## Volume per atom and formation energy for crystals of space group Pmm2 that contain sulfur

For 11 crystals of space group Pmm2 that contain sulfur, the table shows volume per atom and formation energy. These are results of r2SCAN calculations run in VASP.

| crystal | volume per atom (Å³) | formation energy (eV/atom) |
|---|---|---|
| K2Al2TeSO2 | 22.245 | -1.6410 |
| K2Ga2TeSO2 | 23.052 | -1.2302 |
| K2In2TeSO2 | 26.698 | -1.1767 |
| ScAgTeS | 23.459 | -1.0641 |
| MgSnS2 | 21.517 | -0.9590 |
| Mg2Cd2Te2SeS | 29.836 | -0.9562 |
| KInTeS | 36.881 | -0.8725 |
| Cd4Te2SeS | 31.008 | -0.6416 |
| Cd3HgSe2S2 | 27.319 | -0.6267 |
| Cd2Hg2Te2SeS | 31.343 | -0.4092 |
| SnPbTeS | 31.358 | -0.3982 |

As a rule, though with exceptions, a crystal with a larger volume per atom here also has a higher formation energy. K2Ga2TeSO2 and MgSnS2 are an exception. The volume per atom of K2Ga2TeSO2, 23.052 Å³, exceeds that of MgSnS2, 21.517 Å³, yet the formation energy of K2Ga2TeSO2 is lower: -1.2302 eV/atom against -0.9590 eV/atom. Mean volume per atom: 23.998 Å³ for the 3 crystals that contain oxygen, 29.090 Å³ for the rest. Not all of these crystals need be possible to make. Some of them exist only on paper, and calculations like these cannot tell which.